Table of volume per atom, band gap, density and minimum optical phonon frequency for crystals that contain zinc

The table lists the calculated volume per atom, band gap, density and minimum optical phonon frequency of 6 crystals that contain zinc, obtained with PBE+U in VASP 6.6.1.

| crystal | volume per atom (Å³) | band gap (eV) | density (g/cm³) | min. optical phonon at Γ (cm⁻¹) |
|---|---|---|---|---|
| ZnF2 (rutile) | 11.61 | 4.461 | 4.929 | 75.14 |
| MgZnO2 (P3m1) | 11.94 | 2.263 | 4.231 | 138.62 |
| ZnPbSeS (P3m1) | 28.14 | 0.933 | 5.660 | 27.79 |
| Zn2TeSe (P3m1) | 26.19 | 0.648 | 5.347 | 44.79 |
| ZnCdO2 (P3m1) | 14.26 | 0.201 | 6.109 | 67.21 |
| ZnHgSeS (P3m1) | 24.70 | 0.000 | 6.337 | 32.09 |

Crystals with a larger volume per atom tend to have a lower minimum optical phonon frequency. Against this tendency, MgZnO2 has a larger volume per atom than ZnF2 (11.94 Å³ and 11.61 Å³) and still a higher minimum optical phonon frequency (138.62 cm⁻¹ and 75.14 cm⁻¹).